For 6 crystals of space group Pmmn, the density and Young's modulus were calculated with r2SCAN. The calculations were done in the unnamed plane-wave code. The table shows the results.

| crystal | density (g/cm³) | Young's modulus (GPa) |
|---|---|---|
| V2O5 | 3.385 | 89 |
| MgCo2O4 | 5.162 | 151 |
| InBi | 9.002 | 41 |
| VNi4Mo | 9.140 | 267 |
| HfTiN2 | 9.914 | 393 |
| HfVN2 | 10.608 | 400 |

The table spans values of the Young's modulus from 41 GPa to 400 GPa. The top value is found for HfVN2. The bottom value is found for InBi. The Young's modulus and the density seem to rise together. There may be exceptions to this. The trend does not hold for V2O5 and InBi. V2O5 has a Young's modulus of 89 GPa, while InBi has 41 GPa. However, V2O5 has a density of 3.385 g/cm³, which is lower than the 9.002 g/cm³ of InBi.